**Formation energy, effective hole mass and longitudinal speed of sound computed for crystals of three elements**

Listed below are the formation energy, effective hole mass and longitudinal speed of sound of 13 crystals of three elements. All values were calculated with PBE+D3(BJ) using SIESTA.

| crystal | formation energy (eV/atom) | hole mass (mₑ) | longitudinal speed of sound (km/s) |
|---|---|---|---|
| Cd4S3O (P-43m) | -0.764 | 0.221 | 4.0 |
| Mg3Ag2Te4 (P-43m) | -0.463 | 0.240 | 3.3 |
| Mg3Ag2Se4 (P-43m) | -0.751 | 0.252 | 3.5 |
| Al2AsP (R3m) | -0.503 | 0.283 | 6.7 |
| Zn3CdO4 (P-43m) | -1.441 | 0.291 | 5.7 |
| MgZn3Se4 (Pmm2) | -0.724 | 0.297 | 4.3 |
| Mg3Ag2S4 (P-43m) | -0.924 | 0.355 | 4.5 |
| MgZn6O7 (Imm2) | -1.629 | 0.562 | 6.2 |
| ZnSiN2 (R-3m) | -0.727 | 0.661 | 8.8 |
| LiAgCl2 (R-3m) | -1.317 | 0.992 | 3.8 |
| MgGeO2 (P2_1/m) | -1.833 | 1.052 | 5.0 |
| K4IF3 (Pm-3m) | -2.386 | 1.481 | 3.9 |
| CaPbF4 (R-3m) | -3.265 | 5.259 | 4.4 |

The effective hole mass and the longitudinal speed of sound do not appear to be related in any clear way here. A mean longitudinal speed of sound of 6.2 km/s is found for the 4 crystals that contain zinc, compared with 4.3 km/s for the rest.